Table of volume per atom and density for crystals that contain gallium

Below are 13 crystals that contain gallium with their volume per atom and density. The values come from calculations with PBE, run in VASP 6.6.1. The column for mean atomic mass follows directly from each formula. Measured volumes are usually a little smaller than those from PBE. So PBE densities are slightly too low.

| crystal | volume per atom (Å³) | density (g/cm³) | mean atomic mass (u) |
|---|---|---|---|
| Ga2Cd3O (P3m1) | 21.3 | 6.4 | 82.1 |
| Ga2S (C2/m) | 20.2 | 4.7 | 57.2 |
| GaBBi2 (P-4m2) | 27.0 | 7.7 | 124.6 |
| ZnGa2O2 (P6/mmm) | 17.6 | 4.5 | 47.4 |
| Al3GaIn3B3N10 (P1) | 11.3 | 4.9 | 33.4 |
| AlGa2InB4P8 (C2) | 16.7 | 3.5 | 35.8 |
| AlGaN (P-6m2) | 15.9 | 3.9 | 36.9 |
| Ga2Ge2Se3 (P3m1) | 26.0 | 4.8 | 74.5 |
| Al2GaP2 (P4/mmm) | 21.8 | 2.8 | 37.1 |
| Sc2Ga4S (P-4m2) | 19.1 | 5.0 | 57.3 |
| CsGa2 (cubic Laves) | 29.8 | 5.1 | 90.8 |
| Ga5As2P3 (Cm) | 22.0 | 4.5 | 59.1 |
| Ga4As3P (Pmm2) | 23.0 | 4.8 | 66.8 |

The density is highest for GaBBi2 (7.7 g/cm³) and lowest for Al2GaP2 (2.8 g/cm³). The mean atomic mass and the density tend to rise together. A higher mean atomic mass mostly goes with a higher density. Compare Ga5As2P3 and Al3GaIn3B3N10. Ga5As2P3 has a higher mean atomic mass, 59.1 u against 33.4 u. Yet its density is lower, 4.5 g/cm³ against 4.9 g/cm³. The atoms of Ga5As2P3 are heavier than those of Al3GaIn3B3N10. They also take more room, with 22.0 Å³ per atom against 11.3 Å³. That makes Ga5As2P3 the less dense of the two. Ga2Ge2Se3 and Sc2Ga4S are another exception. Ga2Ge2Se3 has the higher mean atomic mass (74.5 u against 57.3 u), but its density is lower: 4.8 g/cm³ against 5.0 g/cm³. Density is mean atomic mass divided by volume per atom. Ga2Ge2Se3 has heavier atoms than Sc2Ga4S. But its volume per atom is 26.0 Å³, against 19.1 Å³. So Ga2Ge2Se3 is the less dense one. Mean density of the 4 crystals that contain aluminium: 3.8 g/cm³. Mean density of the others: 5.3 g/cm³.